Here you will find 9 crystals of space group Pm, each with its minimum direct gap, effective electron mass and effective hole mass. None of these values are measured. They come from PBE calculations run in ABINIT 10.8.3.

```
crystal        minimum direct gap (eV)  electron mass (mₑ)  hole mass (mₑ)
Si5GeN8                           4.06               0.461            1.11
Al3GaO6                           3.19               0.337            0.78
KNaTe2H2                          2.14               0.303            0.64
Al2GaBN4                          3.22               0.318            0.61
Al3GaP2N2                         0.76               0.229            0.44
Y3Sc4GaN8                         0.39               0.239            0.43
Al3BP2N2                          0.76               0.373            0.42
AlGa3In4N8                        0.44               0.074            0.22
Cs2SnPbBr3Cl3                     1.42               0.224            0.21
```

The effective hole mass ranges from 0.21 mₑ for Cs2SnPbBr3Cl3 to 1.11 mₑ for Si5GeN8. Across the table, a larger minimum direct gap tends to go with a larger effective hole mass. Compare Cs2SnPbBr3Cl3 with Y3Sc4GaN8. Although Cs2SnPbBr3Cl3 has the larger minimum direct gap (1.42 eV, against 0.39 eV), its effective hole mass of 0.21 mₑ is smaller than the 0.43 mₑ of Y3Sc4GaN8.